Crystals of two elements, with calculated net spin moments per atom

Calculations with TM in VASP gave the net spin moments per atom of the 9 crystals of two elements listed here. The geometries used here came from an earlier relaxation with PBEsol. The mean atomic mass listed for each crystal followed from its formula and was not computed.

```
crystal             mean atomic mass (u)  net moment per atom (μB)
Cr3Se4 (P-1)                        67.4                     0.000
NiO (R-3m)                          37.3                     0.000
CrB2 (P6/mmm)                       24.5                     0.464
FeSn (P6/mmm)                       87.3                     0.957
FePd3 (Cu3Au type)                  93.8                     1.089
CoNi (P4/nmm)                       58.8                     1.169
FeNi3 (Cu3Au type)                  58.0                     1.226
Mn3Ge (Cu3Au type)                  59.4                     1.320
Fe3Ni (C2/m)                        56.6                     2.057
```

For the 4 crystals that contain iron, the mean net spin moment per atom came to 1.332 μB. The remaining crystals averaged 0.591 μB. In these data, the mean atomic mass did not follow the net spin moment per atom in any recognisable way.